Distance to the site's neighbours and change in volume per atom for point defects in crystals that contain lanthanum

We calculated distance to the site's neighbours and change in volume per atom for 12 point defects in crystals that contain lanthanum. The method was SevenNet-l3i5. The program was SevenNet. The results are listed below.

| crystal | crystal structure | defect | mean distance to neighbours (Å) | change in volume (%) |
|---|---|---|---|---|
| La3SbO3 | C2/m | Ge-doped, cell of 28 atoms | 3.80 | -1.04 |
| La3Sc | Imm2 | 11.1% Hf | 3.54 | -0.58 |
| LaCrGe3 | P6_3/mmc | 16.7% Sr | 3.23 | 0.28 |
| La2O3 | P-3m1 | 11.1% Si | 3.02 | 13.36 |
| LaCuSO | P4/nmm | Br-doped, cell of 32 atoms | 3.02 | 2.45 |
| La2Y2N3F3 | Pm | 25% Sr | 2.65 | 0.19 |
| LaYTa2O8 | P2 | 12.5% Cl | 2.50 | 16.46 |
| LaRhSi3 | I4mm | 20% Pd | 2.44 | 0.38 |
| LaCeO2 | R-3m | Lu-doped, cell of 28 atoms | 2.33 | -1.98 |
| LiLa2FeO6 | R-3 | S-doped, cell of 40 atoms | 2.16 | 4.16 |
| LaAlO3 | R-3c | 7.14% Pb | 2.14 | 3.18 |
| LaB5C | P4mm | N-doped, cell of 28 atoms | 1.77 | 0.14 |

No clear trend links distance to the site's neighbours and change in volume per atom in these data. The distance to the site's neighbours ranges from 1.77 Å for N-doped LaB5C to 3.80 Å for Ge-doped La3SbO3.